**Table of defect formation energy and maximum shift of a host atom for point defects in crystals that contain gallium**

Below are 18 point defects in crystals that contain gallium with their defect formation energy and maximum shift of a host atom. Each value was calculated in VASP 6.6.1 with PBE.

<table>
<tr><th>crystal</th><th>crystal structure</th><th>defect</th><th>defect formation energy (eV)</th><th>max. shift of a host atom (Å)</th></tr>
<tr><td>GaAlN2</td><td>P3m1</td><td>Ga-on-Al antisite (site 2 of 3), cell of 48 atoms</td><td>1.9</td><td>0.06</td></tr>
<tr><td>GaIn3N4</td><td>P3m1</td><td>N vacancy (site 3 of 4), cell of 31 atoms</td><td>1.2</td><td>0.07</td></tr>
<tr><td>Y3GaN4</td><td>P3m1</td><td>N vacancy (site 2 of 4), cell of 31 atoms</td><td>2.3</td><td>0.08</td></tr>
<tr><td>ScGa3O6</td><td>R3</td><td>Ga-on-Sc antisite, cell of 40 atoms</td><td>4.2</td><td>0.09</td></tr>
<tr><td>Ga5InN6</td><td>P3m1</td><td>N vacancy (site 2 of 6), cell of 35 atoms</td><td>3.3</td><td>0.10</td></tr>
<tr><td>HfGa2Ag</td><td>P4/mmm</td><td>Hf-on-Ga antisite, cell of 32 atoms</td><td>1.0</td><td>0.12</td></tr>
<tr><td>AlGa2Sb2As</td><td>Imm2</td><td>As-on-Ga antisite (next to 4 Sb), cell of 30 atoms</td><td>1.4</td><td>0.13</td></tr>
<tr><td>Ga2In3As5</td><td>Cm</td><td>Ga-on-In antisite (site 3 of 3), cell of 30 atoms</td><td>−0.2</td><td>0.14</td></tr>
<tr><td>AlGaInP3</td><td>Cm</td><td>Al-on-P antisite (next to 2 Al, 1 Ga and 1 In), cell of 36 atoms</td><td>3.5</td><td>0.19</td></tr>
<tr><td>InGaZnO4</td><td>R3m</td><td>O vacancy (next to 3 In and 1 Zn), cell of 27 atoms</td><td>4.0</td><td>0.25</td></tr>
<tr><td>GaInAsP</td><td>P3m1</td><td>In vacancy, cell of 35 atoms</td><td>3.6</td><td>0.26</td></tr>
<tr><td>Nb4GaSe8</td><td>F-43m</td><td>Ga interstitial, cell of 27 atoms</td><td>1.5</td><td>0.29</td></tr>
<tr><td>Ga4AsP3</td><td>P-43m</td><td>Ga vacancy, cell of 31 atoms</td><td>4.0</td><td>0.30</td></tr>
<tr><td>Ga2In3Sb2As3</td><td>R3m</td><td>H interstitial, cell of 31 atoms</td><td>0.8</td><td>0.51</td></tr>
<tr><td>Al2GaIn3N6</td><td>Cm</td><td>O interstitial, cell of 37 atoms</td><td>0.1</td><td>0.69</td></tr>
<tr><td>GaIn3Sb3P</td><td>Pmm2</td><td>Sb vacancy (site 2 of 3), cell of 31 atoms</td><td>1.8</td><td>0.72</td></tr>
<tr><td>AlGaIn2N4</td><td>Pm</td><td>Ga interstitial, cell of 33 atoms</td><td>4.9</td><td>1.00</td></tr>
<tr><td>GaB5PN5</td><td>P3m1</td><td>N vacancy (site 1 of 5), cell of 47 atoms</td><td>3.2</td><td>1.62</td></tr>
</table>

The defect formation energy does not follow the maximum shift of a host atom in any clear way in these data. The largest maximum shift of a host atom belongs to the N vacancy in GaB5PN5 (1.62 Å). The smallest maximum shift of a host atom belongs to the Ga-on-Al antisite in GaAlN2 (0.06 Å). The defects are neutral. Their energies are for atoms exchanged with the pure elements.